For 9 films that contain selenium I calculated the electron affinity, band gap, mean nearest-neighbour distance and surface energy with r2SCAN, running the calculations in the unnamed code. The results are in the table that follows.

```
crystal           crystal structure    film  electron affinity (eV)  band gap (eV)  mean nearest-neighbour distance (Å)  surface energy (J/m²)
MgCdSe2(11-20)                  R3m   4.3 Å                     3.4            2.9                                2.519                  0.385
Zn5TeSe2S2(100)                Imm2   6.0 Å                     3.5            1.9                                2.370                  0.447
ZnGaAgSe3(010)                   Cm  10.0 Å                     4.0            1.8                                2.421                  0.318
Zn4CdTeSe4(010)                Imm2   6.2 Å                     3.7            1.5                                2.464                  0.406
Sc2Ge2Te4Se(010)                 Cm  11.5 Å                     3.8            1.3                                2.711                  0.166
SnSeS(110)                     Imma   8.1 Å                     5.1            1.0                                2.561                  0.326
In2AgAsSe2(100)               I-4m2   4.3 Å                     4.2            0.6                                2.546                  0.380
RuPSe(010)                   P2_1/c   5.9 Å                     4.7            0.3                                2.309                  1.232
FeAsSe(100)                  P2_1/c  10.7 Å                     4.8            0.3                                2.292                  1.048
```

Crystals with a larger mean nearest-neighbour distance mostly have a lower surface energy. The tendency does not hold for MgCdSe2(11-20) and ZnGaAgSe3(010). The mean nearest-neighbour distance of MgCdSe2(11-20) is 2.519 Å and that of ZnGaAgSe3(010) is 2.421 Å, but the surface energy of MgCdSe2(11-20), 0.385 J/m², is higher than the 0.318 J/m² of ZnGaAgSe3(010). The surface energy ranges from 0.166 J/m² for Sc2Ge2Te4Se(010) to 1.232 J/m² for RuPSe(010).